**Elastic constant C13, shear modulus and transverse speed of sound of crystals that contain niobium**

For this exercise we take 7 crystals that contain niobium and tabulate their elastic constant C13, shear modulus and transverse speed of sound, values that were calculated with GFN1-xTB using tblite.

```
crystal    structure  C13 (GPa)  shear modulus (GPa)  transverse speed of sound (km/s)
NbSi3C4        P-4m2        124                   81                               4.6
Nb4Se3          R-3m         42                   20                               1.6
NbSi3Ge3C        R3m         48                   15                               1.8
NbSi5C6         P3m1         84                  100                               5.3
Nb7V          I4/mmm        102                   42                               2.2
TaNb6         I4/mmm         87                   42                               2.1
Nb5S4           I4/m         45                   32                               2.2
```

As a rule, though not without exceptions, a higher elastic constant C13 goes together with a higher shear modulus in this table. One exception is Nb7V compared with NbSi5C6. Its elastic constant C13 of 102 GPa exceeds the 84 GPa of NbSi5C6, while its shear modulus of 42 GPa is lower than the 100 GPa of NbSi5C6.